I calculated the band gap and net spin moment per atom of 8 crystals that contain cobalt with HSE06, running the unnamed code, and set out the values in the table below. I did not relax the structures with the method used for the properties but beforehand, with rVV10.

```
crystal            band gap (eV)  net moment per atom (μB)
CoCl2 (CdI2 type)            4.2                       1.0
CoCl2 (R-3m)                 4.2                       1.0
CoBr2 (CdI2 type)            3.5                       1.0
CoCuH4O4 (P-1)               3.1                       0.4
ZnCoS2 (P-4m2)               2.8                       0.0
CdCoSe2 (P-4m2)              1.5                       0.8
Ga2CoS4 (P-3m1)              0.0                       0.1
CoCuSe2 (P-4m2)              0.0                       0.7
```

I find that band gap and net spin moment per atom tend to rise together: where the band gap is larger, the net spin moment per atom is usually larger as well. Consider ZnCoS2 and CoCuSe2. The band gap is 2.8 eV for ZnCoS2 and 0.0 eV for CoCuSe2, so ZnCoS2 has the larger band gap. Its net spin moment per atom, however, is smaller: 0.0 μB, as against 0.7 μB. I find another exception in CoCuH4O4 and CdCoSe2. With a band gap of 3.1 eV, CoCuH4O4 exceeds CdCoSe2 (1.5 eV), but the net spin moment per atom of CoCuH4O4, 0.4 μB, is smaller than the 0.8 μB found for CdCoSe2.